The table lists the formation energy and volume per atom of 13 crystals that contain iodine, calculated with optB88-vdW in SIESTA. Mean atomic masses were taken from the formulas and did not come from the calculations.

| crystal | structure | formation energy (eV/atom) | volume per atom (Å³) | mean atomic mass (u) |
|---|---|---|---|---|
| BaI2 | R-3m | −2.3231 | 49.25 | 130.4 |
| PbI2 | R-3m | −1.1217 | 42.98 | 153.7 |
| K2MgI4 | I4/mmm | −1.8131 | 40.48 | 87.2 |
| Li2AgI3 | Cmc2_1 | −1.2273 | 34.27 | 83.7 |
| Cd2AsI | R3m | −0.3831 | 33.06 | 106.7 |
| PbICl | Pnma | −1.4570 | 30.40 | 123.2 |
| Ti2I3Cl3 | Pm | −1.6572 | 30.36 | 72.8 |
| SnICl | Pnma | −1.3216 | 30.15 | 93.7 |
| GeICl | Pnma | −1.0755 | 29.28 | 78.3 |
| Ti2IBr2Cl3 | Pm | −1.7828 | 27.43 | 61.1 |
| MoPI | P-6m2 | −0.0090 | 25.27 | 84.6 |
| LuScI2O2 | P4mm | −3.0331 | 22.10 | 84.3 |
| Ni2SI2O | Pmm2 | −0.6420 | 21.04 | 69.9 |

MoPI had the highest formation energy in the table (−0.0090 eV/atom), and LuScI2O2 had the lowest formation energy (−3.0331 eV/atom). In these results, formation energy and volume per atom did not appear to be related in any clear way.